Using SevenNet 0.13.0 and SevenNet-l3i5+D3(BJ), the mean nearest-neighbour distance, density and formation energy were calculated for 17 crystals of three elements. The results are tabulated below.

| crystal | structure | mean nearest-neighbour distance (Å) | density (g/cm³) | formation energy (eV/atom) |
|---|---|---|---|---|
| SiGeO4 | C2 | 1.678 | 2.936 | -2.216 |
| MgSiO3 | R-3 | 1.818 | 3.763 | -2.812 |
| ZnGeN2 | Pna2_1 | 1.906 | 6.000 | -0.329 |
| Ge5SnN8 | R-3m | 1.955 | 6.612 | -0.064 |
| Ga2InN3 | P6_3mc | 1.980 | 6.366 | -0.351 |
| ZrHf3O8 | Pmm2 | 2.066 | 9.367 | -3.527 |
| ZrHfO4 | P2_1 | 2.091 | 7.878 | -3.516 |
| Mg2ZnO3 | P2_1/m | 2.108 | 4.704 | -2.350 |
| LaLuO3 | R-3c | 2.212 | 8.265 | -3.627 |
| In2CS | R3m | 2.281 | 5.493 | 0.119 |
| Ba2PbO4 | I4/mmm | 2.289 | 7.157 | -2.083 |
| Co4Si3Ge | R3 | 2.318 | 7.471 | -0.640 |
| RbYF4 | R-3m | 2.337 | 4.002 | -3.774 |
| Ga2SbAs | P-4m2 | 2.522 | 5.459 | -0.180 |
| MoTeS | R3m | 2.526 | 6.981 | -0.568 |
| Ca4PdS6 | R-3c | 2.570 | 3.362 | -1.650 |
| BiSb3Se6 | R3m | 2.852 | 6.581 | -0.313 |

Of all entries, BiSb3Se6 shows the largest mean nearest-neighbour distance (2.852 Å). At the other end stands SiGeO4, with 1.678 Å. Within this table, knowing the formation energy of a crystal gives little indication of its mean nearest-neighbour distance.